This table covers 9 crystals that contain oxygen. Listed are bulk modulus and volume per atom, calculated at the r2SCAN level with VASP 6.6.1.

```
crystal              bulk modulus (GPa)  volume per atom (Å³)
Rb2O (antifluorite)                28.1                25.733
Ca6SnPbO2 (Fm-3m)                  59.3                22.694
RbIO3 (R3m)                        27.6                18.562
AgO (P4_2/mmc)                    119.8                14.516
SrPd2O6 (P-31m)                    98.3                13.873
KNbO3 (R3m)                       126.2                13.011
Nb2GaInO8 (P2)                    197.5                11.389
NbAlO4 (P2/c)                     220.6                10.022
VO (Pm-3m)                        281.1                 9.877
```

Of all entries, VO shows the highest bulk modulus and RbIO3 the lowest: 281.1 GPa against 27.6 GPa. In most pairs of crystals, the one with the larger volume per atom has the lower bulk modulus. The tendency does not hold for Rb2O and RbIO3. With volume per atom values of 25.733 Å³ and 18.562 Å³, the bulk modulus of Rb2O is higher: 28.1 GPa against 27.6 GPa.